For 6 point defects in crystals that contain palladium the density of states near the Fermi level, defect formation energy and maximum shift of a host atom were computed with PBEsol, using VASP, and the results are listed below.

| crystal | crystal structure | defect | DOS within 0.4 eV of the Fermi level (states/eV per atom) | defect formation energy (eV) | max. shift of a host atom (Å) |
|---|---|---|---|---|---|
| PdS | NiAs type | S vacancy, +2% biaxial strain in the (0001) plane, cell of 35 atoms | 0.58 | 0.15 | 0.354 |
| PdTe2 | CdI2 type | Pd interstitial, cell of 28 atoms | 0.49 | 1.26 | 0.202 |
| Ni3PdRu4Si4 | Pm | Si vacancy (next to 6 Ni, 1 Pd and 2 Ru), cell of 23 atoms | 0.87 | 3.61 | 0.161 |
| MnPd | CsCl type | Pd vacancy, cell of 31 atoms | 0.65 | 1.54 | 0.121 |
| TiPd2WSi4 | P4/mmm | W vacancy, cell of 31 atoms | 0.47 | 0.82 | 0.087 |
| Pd | P6_3/mmc | Pd vacancy (site 2 of 2), cell of 35 atoms | 1.76 | 1.42 | 0.049 |

The density of states near the Fermi level is highest for the Pd vacancy in Pd, with 1.76 states/eV per atom, and lowest for the W vacancy in TiPd2WSi4, with 0.47 states/eV per atom. The density of states near the Fermi level and the defect formation energy broadly move together here. A higher density of states near the Fermi level usually means a higher defect formation energy, though not in every case. An example that does not fit is the S vacancy in PdS against the Pd interstitial in PdTe2: 0.58 states/eV per atom against 0.49 states/eV per atom in density of states near the Fermi level, but 0.15 eV against 1.26 eV in defect formation energy, so the defect formation energy of the S vacancy in PdS is lower.

For clarity, these are neutral defects, and the energies assume atoms are exchanged with the pure elements.